For 15 crystals that contain indium, the table lists densities of states near the Fermi level. These are calculated values, obtained with r2SCAN in GPAW 26.7.0. The mean atomic mass follows from the formula alone and needs no calculation of this kind.

```
crystal              DOS within 0.2 eV of the Fermi level (states/eV per atom)  mean atomic mass (u)
MgScInC (P-6m2)                                                          0.500                    49
Cr6InSi (Pm-3)                                                           0.596                    57
Al2InBAs4 (P3m1)                                                         0.031                    60
ScAl2InAs4 (P4/mmm)                                                      0.279                    64
Ti6InSn (Pm-3)                                                           1.453                    65
LiIn3 (Cu3Au type)                                                       0.384                    88
In2Cu3Sn (Amm2)                                                          0.349                    90
In3Cu (Cu3Au type)                                                       0.442                   102
In4CuAg3 (Pmm2)                                                          0.323                   106
GaIn3Te3Se (Immm)                                                        0.394                   109
InAg2 (Cm)                                                               0.232                   110
In4Sb3As (Cmmm)                                                          0.523                   112
InSb (C2/m)                                                              0.501                   118
In2Ag2Au3Sb3 (Pm)                                                        0.318                   140
InW6Sn (Pm-3)                                                            0.513                   167
```

- The density of states near the Fermi level ranges from 0.031 states/eV per atom for Al2InBAs4 up to 1.453 states/eV per atom for Ti6InSn.
- There is no obvious link between the mean atomic mass and the density of states near the Fermi level here.
- Compare ScAl2InAs4 and Ti6InSn: nearly equal in mean atomic mass (64 u, 65 u), yet clearly apart in density of states near the Fermi level (0.279 states/eV per atom, 1.453 states/eV per atom).
- If you take the 3 crystals that contain tin, their mean density of states near the Fermi level comes to 0.772 states/eV per atom, against 0.377 states/eV per atom for the remainder.